Volumes per atom of crystals of two elements

The 7 crystals of two elements in this table are compared by volumes per atom. The calculations used RPBE+D3(BJ) and were run in VASP 6.6.1. The mean atomic mass follows from the formula of each crystal and therefore does not depend on the calculations.

```
crystal,structure,volume per atom (Å³),mean atomic mass (u)
ZnO,wurtzite,11.49,40.7
MgO2,Pa-3,8.93,18.8
WC,Cmmm,10.09,97.9
SnO2,fluorite,10.56,50.2
CdS,zinc blende,23.46,72.2
TiO2,P4_2/mnm,9.97,26.6
Ta2N,CdI2 type,11.94,125.3
```

There is a general tendency for the mean atomic mass to be higher where the volume per atom is larger. The tendency does not hold for ZnO and WC. The volume per atom of ZnO, 11.49 Å³, is larger than that of WC, 10.09 Å³, but its mean atomic mass, 40.7 u, is lower than the 97.9 u of WC. Averaged over the 4 crystals that contain oxygen, the volume per atom is 10.24 Å³, compared with 15.16 Å³ for the rest. WC and TiO2 have nearly the same volume per atom (10.09 Å³ and 9.97 Å³) but clearly different mean atomic masses (97.9 u and 26.6 u). Of the crystals listed, CdS has the largest volume per atom, 23.46 Å³, and MgO2 has the smallest, 8.93 Å³.